We begin with a table of 11 crystals of space group R-3m that contain cobalt. It shows the elastic constant C13 and volume per atom of each crystal, calculated in LAMMPS with EAM.

```
crystal     C13 (GPa)  volume per atom (Å³)
Co3Ni3Cu2          56                  11.4
CoNiCu2            72                  11.4
CoNi2Cu2           76                  11.3
FeCo2Ni4           90                  11.1
Co5Cu3             91                  11.4
AlCoAg2            93                  15.5
AlCo4Ni2Pt        112                  11.8
CoNi3Pd4          113                  13.2
Ta6Co7            113                  14.0
Co2Ni2Pt          116                  11.8
FeCo2Au4          122                  14.6
```

Of the crystals in the table, AlCoAg2 has the largest volume per atom, 15.5 Å³, and FeCo2Ni4 has the smallest, 11.1 Å³. When we compare elastic constant C13 and volume per atom, we find that the two tend to rise together: a higher elastic constant C13 mostly goes with a larger volume per atom. Not every crystal fits this picture. For Co2Ni2Pt the elastic constant C13 is 116 GPa, which is higher than the 93 GPa of AlCoAg2, but for AlCoAg2 the volume per atom is 15.5 Å³, and that of Co2Ni2Pt, 11.8 Å³, is smaller. Averaged over the 7 crystals that contain nickel, the volume per atom comes to 11.7 Å³, compared with 13.9 Å³ for the others.